The volume per atom, electronic permittivity and static permittivity of 10 crystals of space group Fm-3m that contain hydrogen are given in the table below. None of these values is measured: each was calculated with PBEsol in Quantum ESPRESSO.

| crystal | volume per atom (Å³) | electronic relative permittivity | static relative permittivity |
|---|---|---|---|
| KB3H3 | 11.72 | 2.95 | 5.20 |
| CsB3H3 | 14.97 | 2.88 | 5.37 |
| Rb2PtH6 | 16.59 | 2.80 | 5.58 |
| K2PtH6 | 14.39 | 2.90 | 5.60 |
| Cs2PtH6 | 19.18 | 2.86 | 5.83 |
| Na2PtH6 | 10.56 | 3.43 | 7.15 |
| Sr2OsH6 | 11.93 | 4.42 | 10.27 |
| Li2PtH6 | 7.97 | 4.44 | 10.90 |
| Na2LiAlH6 | 9.65 | 3.77 | 11.11 |
| Ba2OsH6 | 14.09 | 4.62 | 11.42 |

Looking at the volume per atom, the two ends of the range are Cs2PtH6 at 19.18 Å³ and Li2PtH6 at 7.97 Å³. In most cases a larger volume per atom goes with a lower electronic permittivity. One exception concerns Ba2OsH6 and Na2PtH6. The volume per atom is larger for Ba2OsH6 (14.09 Å³) than for Na2PtH6 (10.56 Å³), while the electronic permittivity of Ba2OsH6, at 4.62, is higher than that of Na2PtH6, at 3.43. KB3H3 and Sr2OsH6 have almost the same volume per atom (11.72 Å³ and 11.93 Å³), but their electronic permittivity differs clearly, at 2.95 and 4.42.